# Data on films with (110) faces: band gap, electron affinity and ionisation energy

Listed here are 6 films with (110) faces with their band gap, electron affinity and ionisation energy. All values were calculated with LDA in PySCF 2.15.1. Before these calculations, all structures had been relaxed with r2SCAN.

| crystal | crystal structure | film | band gap (eV) | electron affinity (eV) | ionisation energy (eV) |
|---|---|---|---|---|---|
| SrH2(110) | fluorite | 8.3 Å | 1.305 | 2.3 | 3.6 |
| TlI(110) | CsCl type | 14.9 Å | 1.553 | 4.1 | 5.7 |
| Cd3SeS2(110) | Cmc2_1 | 12.6 Å | 1.349 | 4.7 | 6.0 |
| HgSe(110) | zinc blende | 13.0 Å | 0.287 | 5.1 | 5.4 |
| HfSnS4(110) | Imma | 10.3 Å | 0.971 | 5.4 | 6.4 |
| GeO2(110) | I-42d | 5.4 Å | 2.333 | 5.8 | 8.1 |

There is a tendency for the ionisation energy to be higher where the electron affinity is larger. For HgSe(110) and TlI(110), the tendency is reversed. Although HgSe(110) has the larger electron affinity (5.1 eV against 4.1 eV), its ionisation energy of 5.4 eV is lower than that of TlI(110), 5.7 eV. The ionisation energy ranges from 3.6 eV for SrH2(110) to 8.1 eV for GeO2(110).